Listed below are 6 films that contain nitrogen with their electron affinity, minimum direct gap and ionisation energy. All values were calculated with LDA in GPAW 26.7.0 with local orbitals. The calculations were done on structures that had previously been relaxed with PBEsol.

| crystal | film | electron affinity (eV) | minimum direct gap (eV) | ionisation energy (eV) |
|---|---|---|---|---|
| Sc2AlIn3N6(010) | 10 Å, N at the surface | 3.9 | 0.420 | 4.326 |
| Ga5Sb3AsN(100) | 8 Å, N at the surface | 4.1 | 0.789 | 4.837 |
| Si15As2N18(0001) | 7 Å, As at the surface | 4.2 | 1.192 | 5.337 |
| Si15Sb2N18(0001) | 7 Å, Sb at the surface | 3.8 | 1.455 | 5.228 |
| Si15P2N18(0001) | 7 Å, P at the surface | 4.5 | 1.628 | 5.829 |
| Si3N4(0001) | 7 Å, N at the surface | 4.1 | 1.847 | 5.854 |

Where the ionisation energy is higher, the minimum direct gap is mostly larger too. An exception is seen with Si15As2N18(0001) and Si15Sb2N18(0001): Si15As2N18(0001) has the higher ionisation energy (5.337 eV against 5.228 eV), yet its minimum direct gap (1.192 eV) is smaller than that of Si15Sb2N18(0001) (1.455 eV). The minimum direct gap ranges from 0.420 eV for Sc2AlIn3N6(010) to 1.847 eV for Si3N4(0001).